## Crystals of space group R3m that contain selenium, volume per atom and density

Computed with PET-OMAD-S (UPET): volume per atom and density for 8 crystals of space group R3m that contain selenium. The mean atomic mass needs no calculation, just the formula.

| crystal | mean atomic mass (u) | volume per atom (Å³) | density (g/cm³) |
|---|---|---|---|
| BaPbTeSe | 138 | 34.73 | 6.6 |
| Cd8Te3Se4S | 102 | 29.88 | 5.7 |
| Cd4Hg4TeSe4S3 | 112 | 27.83 | 6.7 |
| Mg2Zn3Te3Se2 | 79 | 27.40 | 4.8 |
| GeSnTeSe | 99 | 26.31 | 6.3 |
| MgZn4Se5 | 68 | 23.09 | 4.9 |
| GaCuSe2 | 73 | 21.66 | 5.6 |
| Sc2SeC | 45 | 20.63 | 3.6 |

The density and the mean atomic mass tend to move together: higher density, higher mean atomic mass. Cd4Hg4TeSe4S3 breaks the pattern relative to BaPbTeSe, with a higher density (6.7 g/cm³ vs 6.6 g/cm³) but a lower mean atomic mass (112 u vs 138 u). The density ranges from 3.6 g/cm³ for Sc2SeC to 6.7 g/cm³ for Cd4Hg4TeSe4S3.